Maximum atomic spin moment and density of states near the Fermi level for a set of chromium-doped crystals

This section reports the maximum atomic spin moment and density of states near the Fermi level of 11 chromium-doped crystals. The values were computed at the r2SCAN level using the unnamed code.

| crystal | crystal structure | defect | max. spin moment of an atom (μB) | DOS within 0.4 eV of the Fermi level (states/eV per atom) |
|---|---|---|---|---|
| Ni | fcc | Cr-doped, cell of 27 atoms | 2.608 | 1.18 |
| Ti | hcp | Cr-doped, cell of 36 atoms | 3.379 | 1.15 |
| MoN | WC type | Cr-doped, cell of 36 atoms | 2.720 | 0.52 |
| TiN | rock salt | Cr-doped, cell of 32 atoms | 2.349 | 0.40 |
| NbC | rock salt | Cr-doped, cell of 32 atoms | 2.333 | 0.37 |
| WSiC2 | P6_3mc | Cr-doped, cell of 32 atoms | 2.250 | 0.35 |
| VO2 | Pnma | Cr-doped, cell of 24 atoms | 2.439 | 0.34 |
| HfNb3Mo2N6 | P3m1 | Cr-doped, cell of 48 atoms | 2.512 | 0.33 |
| Fe2Co3Ge | P-3m1 | Cr-doped, cell of 36 atoms | 3.165 | 0.27 |
| FeCo2Si | Heusler | Cr-doped, cell of 32 atoms | 3.099 | 0.23 |
| SrCuO2 | P4/mmm | Cr-doped, cell of 32 atoms | 2.845 | 0.14 |

The density of states near the Fermi level ranges from 0.14 states/eV per atom for Cr-doped SrCuO2 to 1.18 states/eV per atom for Cr-doped Ni. In this table, the maximum atomic spin moment and the density of states near the Fermi level show no clear relation.